Calculations with PBEsol in VASP yielded the transverse speed of sound, longitudinal speed of sound and band gap of 6 crystals that contain selenium, which are listed below.

| crystal | structure | transverse speed of sound (km/s) | longitudinal speed of sound (km/s) | band gap (eV) |
|---|---|---|---|---|
| Ca2SeO | P4/mmm | 3.580 | 5.96 | 1.9 |
| ZnAlInSe4 | I-4 | 2.076 | 3.68 | 1.4 |
| ZnCd3Te2Se2 | Cmm2 | 1.693 | 3.51 | 0.5 |
| MgCd5Te4Se2 | P3m1 | 1.568 | 3.35 | 0.4 |
| Sn4Pb2Te3Se3 | P2/m | 2.027 | 3.53 | 0.0 |
| Cd2HgSeS2 | P3m1 | 1.627 | 3.62 | 0.0 |

The transverse speed of sound tends to be higher where the band gap is larger, although the trend is not strict. Not all crystals follow this pattern. The band gap is larger for MgCd5Te4Se2 (0.4 eV) than for Sn4Pb2Te3Se3 (0.0 eV), whereas the transverse speed of sound of MgCd5Te4Se2 (1.568 km/s) is lower than that of Sn4Pb2Te3Se3 (2.027 km/s). Separating the 3 crystals that contain cadmium from the others gives mean values of the band gap of 0.3 eV and 1.1 eV, respectively.